Using r2SCAN+D3(BJ) in GPAW, we computed the maximum zone-centre phonon frequencies without LO shift of 9 crystals that contain silicon. The table summarizes what came out. Note for newcomers: the mean atomic mass column comes from the chemical formula, not from the calculations.

| crystal | mean atomic mass (u) | max. phonon at Γ, no LO shift (cm⁻¹) |
|---|---|---|
| SiH (P-3m1) | 15 | 2203 |
| SiCl3 (C2/m) | 34 | 623 |
| SiBr3 (C2/m) | 67 | 553 |
| SiSe2 (Ibam) | 62 | 508 |
| SiGe2C (P-6m2) | 46 | 506 |
| SiI3 (C2/m) | 102 | 500 |
| BaSi2 (P6/mmm) | 64 | 433 |
| SiTe2 (Ibam) | 94 | 415 |
| SiI4 (P-43m) | 107 | 386 |

The table shows an inverse tendency between maximum zone-centre phonon frequency without LO shift and mean atomic mass. A higher maximum zone-centre phonon frequency without LO shift mostly comes with a lower mean atomic mass. When SiBr3 and SiGe2C are compared, the tendency is reversed: SiBr3 has the higher maximum zone-centre phonon frequency without LO shift, 553 cm⁻¹ against 506 cm⁻¹, yet its mean atomic mass is higher, 67 u against 46 u.